**Calculated volume per atom, effective hole mass and density of crystals that contain aluminium**

I have now computed volume per atom, effective hole mass and density for 11 crystals that contain aluminium with r2SCAN, running the unnamed code, and the results are collected in the following table.

| crystal | structure | volume per atom (Å³) | hole mass (mₑ) | density (g/cm³) |
|---|---|---|---|---|
| AlGa2SbAs2 | Pm | 24.8 | 0.1 | 4.89 |
| Al2In2BiP3 | Amm2 | 25.6 | 0.2 | 4.74 |
| AlB3As2P2 | Fmm2 | 14.7 | 0.2 | 3.82 |
| Al3BAs2P2 | Fmm2 | 19.2 | 0.3 | 3.29 |
| AlIn4BN6 | P3m1 | 13.2 | 0.3 | 6.11 |
| Sc2AlInN4 | Pmmm | 11.0 | 0.4 | 5.44 |
| InAlN2 | Cm | 12.8 | 0.5 | 5.50 |
| Al2GaB2N5 | R3m | 8.8 | 0.7 | 4.04 |
| Al3BN4 | Cmc2_1 | 9.2 | 0.7 | 3.35 |
| Al2GaN3 | P6_3mc | 10.7 | 0.8 | 4.27 |
| YAl2InO6 | Cm | 11.3 | 1.7 | 5.20 |

Broadly, a crystal with a larger volume per atom has a smaller effective hole mass in these results. The trend does not hold for YAl2InO6 and Al2GaB2N5. Although the volume per atom of YAl2InO6 is larger (11.3 Å³ compared with 8.8 Å³), its effective hole mass of 1.7 mₑ is larger than the 0.7 mₑ of Al2GaB2N5. Of the crystals in the table, Al2In2BiP3 has the largest volume per atom (25.6 Å³) and Al2GaB2N5 the smallest volume per atom (8.8 Å³).

Whether all of these crystals can actually be made is not shown by calculations like these, and some of them exist only on paper.